Volume per atom and density of 14 crystals that contain arsenic, from r2SCAN+rVV10 calculations in the unnamed code. Mean atomic mass comes from the formula alone.

| crystal | volume per atom (Å³) | mean atomic mass (u) | density (g/cm³) |
|---|---|---|---|
| CsAsH4 (P4/mmm) | 13.6 | 35.3 | 4.3 |
| BAs (zinc blende) | 13.6 | 42.9 | 5.2 |
| GaAs3N4 (Pm) | 15.3 | 43.8 | 4.8 |
| Be2As3P (R-3m) | 17.8 | 45.6 | 4.3 |
| Be2As3P (Cm) | 16.1 | 45.6 | 4.7 |
| GaAs (P6_3/mmc) | 22.3 | 72.3 | 5.4 |
| GaAs (zinc blende) | 22.5 | 72.3 | 5.3 |
| Al2TlAs3 (P-3m1) | 20.7 | 80.5 | 6.5 |
| Al2TlAs3 (Cmmm) | 22.6 | 80.5 | 5.9 |
| SbAsSe4 (P4/mmm) | 24.9 | 85.4 | 5.7 |
| Nb2SnAs4 (P-42m) | 25.5 | 86.3 | 5.6 |
| InAs (zinc blende) | 28.1 | 94.9 | 5.6 |
| Cd2Sb3As (R-3m) | 26.2 | 110.8 | 7.0 |
| Lu3SbAs4 (Pm-3m) | 23.2 | 118.3 | 8.4 |

On the whole, the higher the mean atomic mass, the larger the volume per atom. Al2TlAs3 (P-3m1) and GaAs (zinc blende) go against this. Al2TlAs3 (P-3m1) has the higher mean atomic mass (80.5 u against 72.3 u) but a smaller volume per atom (20.7 Å³ against 22.5 Å³). The same holds for Lu3SbAs4 against Nb2SnAs4, where the mean atomic mass is higher for Lu3SbAs4 (118.3 u against 86.3 u) while the volume per atom is smaller (23.2 Å³ against 25.5 Å³).